For this part of the report we calculated the band gap, mean nearest-neighbour distance, electron affinity and surface energy of 14 films that contain mercury using PBEsol in Quantum ESPRESSO 7.5, and the results are collected in the table.

| crystal | crystal structure | film | band gap (eV) | mean nearest-neighbour distance (Å) | electron affinity (eV) | surface energy (J/m²) |
|---|---|---|---|---|---|---|
| HgTe(10-10) | wurtzite | 12.0 Å | 0.349 | 2.7813 | 4.5 | 0.15 |
| CdHgTeS(11-20) | P3m1 | 6.6 Å | 1.333 | 2.5516 | 4.2 | 0.18 |
| Cd3HgTe3Se(11-20) | R3m | 4.5 Å | 1.732 | 2.6846 | 3.6 | 0.21 |
| Cd3HgTe4(010) | Cm | 11.5 Å | 1.163 | 2.7779 | 4.1 | 0.21 |
| Cd3Hg2Te5(100) | I-4m2 | 9.2 Å | 0.926 | 2.7724 | 4.2 | 0.22 |
| Cd2HgTe2Se(11-20) | P3m1 | 9.0 Å | 1.023 | 2.6869 | 4.2 | 0.22 |
| CdHgSeS(11-20) | R3m | 4.2 Å | 1.493 | 2.4867 | 4.1 | 0.23 |
| Hg3SeS2(100) | I-4m2 | 6.3 Å | 0.702 | 2.5176 | 4.7 | 0.25 |
| CdHgS2(11-20) | R3m | 8.3 Å | 1.101 | 2.4720 | 4.7 | 0.32 |
| Zn3CdHgSe5(100) | Imm2 | 8.2 Å | 1.160 | 2.4445 | 4.3 | 0.33 |
| Zn4HgS5(11-20) | R3m | 3.8 Å | 2.251 | 2.2638 | 3.7 | 0.34 |
| KHgSb(11-20) | P6_3/mmc | 9.6 Å | 0.780 | 2.9362 | 3.2 | 0.37 |
| Hg2P3Cl(001) | C2/c | 3.7 Å | 1.897 | 2.3558 | 3.4 | 0.39 |
| ScGaHgO4(11-20) | R3m | 6.7 Å | 1.674 | 1.9636 | 4.7 | 0.69 |

- Of all the crystals in the table, Zn4HgS5(11-20) has the largest band gap (2.251 eV) and HgTe(10-10) the smallest (0.349 eV).
- Crystals with a larger band gap mostly have a smaller mean nearest-neighbour distance.
- This does not hold for Cd3HgTe3Se(11-20) and Zn3CdHgSe5(100), though: the band gap of Cd3HgTe3Se(11-20) is larger (1.732 eV compared with 1.160 eV), yet its mean nearest-neighbour distance is larger than that of Zn3CdHgSe5(100) (2.6846 Å compared with 2.4445 Å).